The maximum zone-centre phonon frequency without LO shift, mean nearest-neighbour distance and density given here for 13 crystals of space group Fddd came from MACE-MPA-0 calculations run in MACE.

| crystal | max. phonon at Γ, no LO shift (cm⁻¹) | mean nearest-neighbour distance (Å) | density (g/cm³) |
|---|---|---|---|
| LiAuO | 479.9 | 2.05 | 9.241 |
| VSi2 | 421.6 | 2.47 | 4.719 |
| WSi2 | 394.3 | 2.55 | 9.895 |
| Al2Ru | 376.8 | 2.58 | 6.205 |
| TiSi2 | 374.8 | 2.54 | 4.115 |
| NbSi2 | 357.5 | 2.60 | 5.588 |
| TaSi2 | 352.4 | 2.59 | 9.042 |
| LiAuTe | 290.9 | 2.70 | 6.846 |
| HfSi2 | 285.2 | 2.65 | 8.053 |
| ZrSi2 | 281.7 | 2.63 | 5.000 |
| RbRu2Ge2 | 244.5 | 2.62 | 6.384 |
| Rb2Pd3Te4 | 188.1 | 2.92 | 5.776 |
| In2Ru | 175.9 | 2.84 | 9.817 |

Across these crystals, the density and the mean nearest-neighbour distance varied without any clear relation to each other.